Using VASP and PBE, we calculated the density, net spin moment per atom and longitudinal speed of sound of 6 crystals that contain oxygen, and the table that follows lists them for each crystal.

```
crystal         structure  density (g/cm³)  net moment per atom (μB)  longitudinal speed of sound (km/s)
NiBiO3                R3c              8.9                       0.1                                4.70
MnO                  R-3m              5.4                       0.0                                6.22
GdLuO3               P3m1              9.3                       1.4                                4.51
TaNiO4               Cmmm              7.7                       0.2                                5.58
Gd2O3               P-3m1              8.3                       2.8                                4.73
YFeO3    cubic perovskite              5.9                       0.5                                6.53
```

The longitudinal speed of sound is highest for YFeO3, at 6.53 km/s, and lowest for GdLuO3, at 4.51 km/s. As a rule, though not without exceptions, the crystals whose density is higher are those whose longitudinal speed of sound is lower. Not every pair follows the trend. Compare YFeO3 and MnO: the density is 5.9 g/cm³ for YFeO3 and 5.4 g/cm³ for MnO, while the longitudinal speed of sound is 6.53 km/s and 6.22 km/s, so here the longitudinal speed of sound is higher for the crystal whose density is higher.